Computed maximum atomic spin moment, lattice parameter a and density of crystals of space group P3m1

The table lists the maximum atomic spin moment, lattice parameter a and density of 10 crystals of space group P3m1, calculated with rVV10 in VASP 6.6.1. The mean atomic mass is not a result of the calculations but follows from the formula.

| crystal | max. spin moment of an atom (μB) | a (Å) | density (g/cm³) | mean atomic mass (u) |
|---|---|---|---|---|
| VW3Se2S6 | 0.81 | 3.251 | 6.885 | 79 |
| Nb3VSe2S6 | 0.90 | 3.374 | 4.625 | 57 |
| Ti3ReTeS7 | 0.16 | 3.376 | 4.722 | 57 |
| Ti2MnSe2S4 | 2.93 | 3.467 | 4.015 | 49 |
| Ti2CrSe2S4 | 2.48 | 3.469 | 4.021 | 48 |
| ReWTe2Se2 | 0.62 | 3.520 | 8.947 | 131 |
| HfVSe2S2 | 1.22 | 3.578 | 5.712 | 75 |
| Mn2PCl | 3.64 | 3.900 | 3.496 | 44 |
| Mn2PBr | 3.63 | 3.934 | 4.088 | 55 |
| Mn2PI | 3.63 | 4.019 | 4.568 | 67 |

Crystals with a higher density mostly have a smaller maximum atomic spin moment. VW3Se2S6 breaks the pattern relative to Ti3ReTeS7. Its density is higher (6.885 g/cm³ against 4.722 g/cm³), and still its maximum atomic spin moment is larger (0.81 μB against 0.16 μB). Mn2PI and Ti2CrSe2S4 form one more exception. Mn2PI has the higher density, 4.568 g/cm³ against 4.021 g/cm³, but the maximum atomic spin moment of Mn2PI, at 3.63 μB, is larger than the 2.48 μB we find for Ti2CrSe2S4. Compare Nb3VSe2S6 and Mn2PI: similar densities (4.625 g/cm³, 4.568 g/cm³), clearly different maximum atomic spin moments (0.90 μB, 3.63 μB).